The effective electron mass and Debye temperature of crystals that contain tellurium

Here are 11 crystals that contain tellurium, each with its effective electron mass and Debye temperature as calculated by PBE. The calculations were run in the unnamed code.

\begin{tabular}{lrr}
\hline
crystal & electron mass (mₑ) & elastic Debye temperature (K) \\
\hline
LiYTe2 (R3m) & 2.28 & 100 \\
Cs2LaYZn2Te6 (C2/m) & 0.35 & 122 \\
BaZrAg2Te4 (Cmm2) & 0.51 & 127 \\
Sb2Te2Se (P2\_1/m) & 0.13 & 136 \\
LiBiTe2 (R-3m) & 0.16 & 175 \\
Ga2Te2S (Cc) & 0.18 & 181 \\
Na4MgTe2Cl2 (I4/mmm) & 0.34 & 229 \\
Mg6TeSe4S (P3m1) & 0.21 & 245 \\
Zn5TeSe3S (Imm2) & 0.10 & 267 \\
Zr4TeS3O4 (R3) & 0.90 & 379 \\
FeTeS (Pmn2\_1) & 1.40 & 449 \\
\hline
\end{tabular}

The highest Debye temperature belongs to FeTeS (449 K), while LiYTe2 has the lowest (100 K). Among these crystals, no consistent link between the effective electron mass and the Debye temperature stands out. On average, the Debye temperature is 304 K for the 5 crystals that contain sulfur and 148 K for the remaining ones. It is worth keeping in mind that such calculations cannot tell whether every one of these crystals can be produced. Some of them are known only from theory.